For 17 crystals that contain silver, I calculated the formation energy, net spin moment per atom and volume per atom with PBE as implemented in VASP. The results are collected in the following table.

| crystal | formation energy (eV/atom) | net moment per atom (μB) | volume per atom (Å³) |
|---|---|---|---|
| Fe2Co3Ag3 (Pmmm) | 0.351 | 1.34 | 13.8 |
| Co2NiAg (I4/mmm) | 0.323 | 1.00 | 12.6 |
| CoAg (P4/nmm) | 0.220 | 0.86 | 14.5 |
| CoAg (Cmmm) | 0.478 | 0.86 | 14.7 |
| LiNd2AgSb4 (P-4m2) | -0.783 | 0.79 | 25.7 |
| LiNd2AgAs4 (P-4m2) | -0.901 | 0.75 | 21.2 |
| CrAgAu4 (Cmc2_1) | 0.132 | 0.70 | 17.9 |
| CrNiAg4 (P6_222) | 0.365 | 0.67 | 16.9 |
| Ag2Ru (antifluorite) | 1.053 | 0.63 | 20.1 |
| Al3CoAg (R3m) | 0.034 | 0.20 | 15.3 |
| Ni5Ag2Au8 (Pnnm) | 0.091 | 0.01 | 15.5 |
| V4Al11Ag (P4mm) | -0.163 | 0.00 | 15.0 |
| V2AgPd2 (Cmcm) | 0.035 | 0.00 | 15.2 |
| Cr4InAg5 (P4/mmm) | 0.392 | 0.00 | 17.8 |
| Ca3MnAg5 (R-3) | -0.157 | 0.00 | 23.0 |
| Co6NiAg6Si2 (Fd-3m) | 0.365 | 0.00 | 14.2 |
| Ni7Cu19Ag2 (P4/mmm) | 0.051 | 0.00 | 12.0 |

Within this set, the formation energy and the net spin moment per atom vary without any evident connection.